### Table of mean nearest-neighbour distance, density and minimum direct gap for crystals that contain magnesium

This table holds calculated values, not measured ones: the mean nearest-neighbour distance, density and minimum direct gap of 6 crystals that contain magnesium, obtained with revPBE+D3(BJ) in VASP. Unlike the other columns, the mean atomic mass follows from the formula alone.

```
crystal	mean nearest-neighbour distance (Å)	mean atomic mass (u)	density (g/cm³)	minimum direct gap (eV)
SrMg2F6 (P-3m1)	2.12	27.80	3.727	6.5
MgZnO2 (Pmn2_1)	1.97	30.42	4.217	1.8
MgZnO2 (P3m1)	1.98	30.42	4.220	1.9
MgSnO2 (P2_1/m)	2.04	43.75	4.742	2.2
MgZn5O6 (P3m1)	1.99	37.27	5.112	1.1
MgZnO2 (R-3m)	2.11	30.42	5.286	3.0
```

On the whole, the mean nearest-neighbour distance is larger where the minimum direct gap is larger, though not in every case. Compare MgZnO2 (Pmn2_1) with MgZn5O6. Although MgZnO2 (Pmn2_1) has the larger minimum direct gap, 1.8 eV against 1.1 eV, its mean nearest-neighbour distance of 1.97 Å is smaller than that of MgZn5O6, 1.99 Å. Of all the crystals here, SrMg2F6 has the largest mean nearest-neighbour distance (2.12 Å), while MgZnO2 (Pmn2_1) has the smallest (1.97 Å).